Using UPET 0.3.1 and PET-OMAD-S, the formation energy, mean nearest-neighbour distance and density were calculated for 13 crystals that contain copper. The results are tabulated below. The mean atomic mass requires no calculation beyond the chemical formula of each crystal.

| crystal | mean atomic mass (u) | formation energy (eV/atom) | mean nearest-neighbour distance (Å) | density (g/cm³) |
|---|---|---|---|---|
| Cu3PS4 (Pmn2_1) | 43.7 | -0.334 | 2.151 | 4.3 |
| ScAl6Cu6 (Immm) | 45.2 | -0.356 | 2.543 | 5.5 |
| LiCu5 (P6/mmm) | 54.1 | 0.072 | 2.469 | 6.8 |
| Cs2InCuCl6 (P-3m1) | 65.7 | -1.404 | 2.741 | 4.0 |
| KCu4Se3 (P4/mmm) | 66.3 | -0.354 | 2.535 | 5.8 |
| Cu3Pd (Cu3Au type) | 74.3 | -0.096 | 2.584 | 10.1 |
| NbCu3Se4 (I-42m) | 74.9 | -0.317 | 2.386 | 5.9 |
| Cu3Sn (Pmmn) | 77.3 | -0.021 | 2.595 | 9.3 |
| CsCu4Se3 (P4/mmm) | 78.0 | -0.369 | 2.560 | 6.4 |
| Zn2InCuSe4 (I-42m) | 78.1 | -0.533 | 2.429 | 5.6 |
| In2Cu3Bi (Amm2) | 104.9 | 0.152 | 2.633 | 9.2 |
| CuIr (Pmmn) | 127.9 | 0.087 | 2.584 | 16.4 |
| CuPt3 (Cmmm) | 162.2 | -0.117 | 2.715 | 19.0 |

There is a general tendency for the density to increase along with the formation energy, with some departures from it. A case that does not fit is the comparison of In2Cu3Bi (formation energy 0.152 eV/atom, density 9.2 g/cm³) with CuPt3 (formation energy -0.117 eV/atom, density 19.0 g/cm³), where the higher formation energy is accompanied by a lower density. For the 3 entries that contain indium, the formation energy averages -0.595 eV/atom. The corresponding mean for the other entries is -0.180 eV/atom. The formation energies range from -1.404 eV/atom for Cs2InCuCl6 to 0.152 eV/atom for In2Cu3Bi.